We calculated the formation energy and band gap of 9 crystals of space group Cmcm with PBE+D3(BJ), using Quantum ESPRESSO 7.5, and collected the results in the table below.

| crystal | formation energy (eV/atom) | band gap (eV) |
|---|---|---|
| CuO2 | -0.02 | 0.00 |
| CuSe | -0.06 | 0.00 |
| CuBiSCl2 | -0.70 | 0.67 |
| AgBiSCl2 | -0.73 | 1.12 |
| NaPBr4 | -0.79 | 1.46 |
| NaBBr4 | -1.03 | 4.17 |
| LaTe3 | -1.10 | 0.00 |
| LiBiSCl2 | -1.23 | 2.42 |
| NaGaBr4 | -1.29 | 3.16 |

On the whole, the band gap goes down as the formation energy goes up: where the formation energy is higher, the band gap is mostly smaller. For AgBiSCl2 against LaTe3 it works the other way: the higher formation energy belongs to AgBiSCl2 (-0.73 eV/atom against -1.10 eV/atom), but the band gap of AgBiSCl2 is larger (1.12 eV against 0.00 eV). If we take only the 3 crystals that contain bromine, the mean band gap is 2.93 eV. For the rest it is 0.70 eV.

Band gaps calculated with PBE+D3(BJ) are usually smaller than measured ones.